### Surface energy, band gap and electron affinity of films that contain germanium

The surface energy, band gap and electron affinity of 9 films that contain germanium were calculated with PBE, using VASP 6.6.1, and are given in the table.

```
crystal	crystal structure	film	surface energy (J/m²)	band gap (eV)	electron affinity (eV)
Sc2GeTe2Se2(100)	Imm2	8.5 Å	0.2	0.550	4.1
Si3Ge5C2(010)	Cm	3.7 Å	0.6	0.689	4.3
Si2GeC(11-20)	P3m1	7.1 Å	0.8	0.368	4.4
Zn3GeO4(11-20)	R3m	8.5 Å	0.3	0.978	4.5
GeO2(0001)	P3_121	11.5 Å	0.4	3.270	5.0
Si2GeN4(100)	P2_1/m	13.5 Å	2.1	1.019	5.8
In2Ge2O7(110)	C2/m	15.9 Å	0.8	1.480	5.9
GeSnO4(010)	P2_1/c	4.7 Å	0.9	1.938	6.2
TiGeO4(100)	Cmmm	9.7 Å	0.6	1.016	6.4
```

Of all entries, GeO2(0001) has the largest band gap, 3.270 eV, and Si2GeC(11-20) the smallest band gap, 0.368 eV. Electron affinity tends to be larger where band gap is larger. One exception: the band gap of GeO2(0001) is larger than that of TiGeO4(100), 3.270 eV against 1.016 eV, yet its electron affinity, 5.0 eV, is smaller than 6.4 eV.